Collected below are 11 crystals that contain palladium and their mean nearest-neighbour distance and density, each value the result of a rev-vdW-DF2 calculation in VASP.

| crystal | structure | mean nearest-neighbour distance (Å) | density (g/cm³) |
|---|---|---|---|
| Pd3Sn | Cu3Au type | 2.834 | 11.30 |
| HfPdTe4 | P-3m1 | 2.793 | 7.97 |
| ScPdSb | half-Heusler | 2.745 | 7.12 |
| NiCuPdSn | Pmn2_1 | 2.664 | 10.04 |
| HfPdSe4 | P2/m | 2.588 | 7.33 |
| PdBrCl | R-3m | 2.581 | 5.53 |
| TaNb2PdSi4 | Pm | 2.563 | 7.88 |
| PdWSe4 | P2/m | 2.532 | 7.90 |
| PdCl2 | C2/c | 2.320 | 4.24 |
| PdSeS | Pca2_1 | 2.301 | 5.96 |
| PdSe2O5 | C2/c | 1.773 | 4.94 |

Looking at density alone, Pd3Sn leads with 11.30 g/cm³, and PdCl2 trails with 4.24 g/cm³. By and large, the higher the density, the larger the mean nearest-neighbour distance. PdWSe4 and ScPdSb go against this tendency. PdWSe4 has the higher density (7.90 g/cm³ against 7.12 g/cm³), yet its mean nearest-neighbour distance is smaller than that of ScPdSb: 2.532 Å compared with 2.745 Å.